This table collects the calculated maximum gap near the Fermi level and distance to the site's neighbours of 10 point defects in crystals that contain germanium. VASP serves for all calculations, which use PBEsol.

| crystal | crystal structure | defect | max. gap near the Fermi level (eV) | mean distance to neighbours (Å) |
|---|---|---|---|---|
| Hf3Ge3N8 | R3 | S-doped, cell of 28 atoms | 1.46 | 2.41 |
| ZnGeN2 | R-3m | Li-doped, cell of 28 atoms | 1.17 | 2.24 |
| GeBiSbTe4 | – | Au-doped, sheet, cell of 28 atoms | 0.38 | 2.66 |
| Zn2GeSnO6 | R3 | In-doped, cell of 40 atoms | 1.11 | 2.08 |
| GeSnBi4Se8 | – | 25% Pb, sheet | 0.29 | 3.04 |
| SiGe | I-4m2 | Ga-doped, cell of 30 atoms | 0.33 | 2.41 |
| GeO2 | P4_2/mnm | Sb-doped, cell of 24 atoms | 0.76 | 2.02 |
| SiGeSnN4 | I2_12_12_1 | Ce-doped, cell of 28 atoms | 1.31 | 2.21 |
| SiGeO4 | C222_1 | V-doped, cell of 24 atoms | 3.25 | 1.78 |
| KAlGeO4 | P31c | V-doped, cell of 42 atoms | 3.49 | 1.78 |

With 3.49 eV, V-doped KAlGeO4 reaches the largest maximum gap near the Fermi level of the set. GeSnBi4Se8 with 25% Pb marks the other end with 0.29 eV. A larger maximum gap near the Fermi level mostly goes with a smaller distance to the site's neighbours in this set. One exception is S-doped Hf3Ge3N8: its maximum gap near the Fermi level is larger than that of Sb-doped GeO2 (1.46 eV against 0.76 eV), yet its distance to the site's neighbours is larger (2.41 Å against 2.02 Å).